This section records the electron affinity and minimum direct gap calculated for 10 films with (100) faces that contain oxygen. All values came from revPBE calculations carried out in SIESTA. Prior to these calculations, PBE had been used to relax the crystal structures.

| crystal | crystal structure | film | electron affinity (eV) | minimum direct gap (eV) |
|---|---|---|---|---|
| TaVO5(100) | Pmn2_1 | 7.5 Å | 4.540 | 2.0 |
| ZnSiO3(100) | C2/m | 5.0 Å | 4.147 | 2.2 |
| SrZrTiPbO6(100) | I-4 | 8.6 Å | 2.958 | 2.5 |
| AlGaO3(100) | C2/m | 10.4 Å | 4.224 | 2.6 |
| SiGeO4(100) | Cmmm | 6.1 Å | 4.955 | 3.0 |
| SiGeN2O(100) | P2_1 | 14.5 Å | 3.644 | 3.1 |
| ZrO2(100) | Pca2_1 | 10.6 Å | 2.937 | 3.8 |
| NbAlO4(100) | C2/m | 5.8 Å | 3.837 | 3.8 |
| HfO2(100) | P4_2/nmc | 7.2 Å | 1.822 | 3.9 |
| ZrHfO4(100) | I-4m2 | 8.0 Å | 2.576 | 4.3 |

No crystal in the table exceeded ZrHfO4(100) in minimum direct gap (4.3 eV), and none fell below TaVO5(100) (2.0 eV). The electron affinity and the minimum direct gap generally moved in opposite directions: a larger electron affinity mostly went with a smaller minimum direct gap. One exception was SiGeO4(100), whose electron affinity of 4.955 eV was larger than the 4.147 eV of ZnSiO3(100), while its minimum direct gap, 3.0 eV, was larger than that of ZnSiO3(100), 2.2 eV.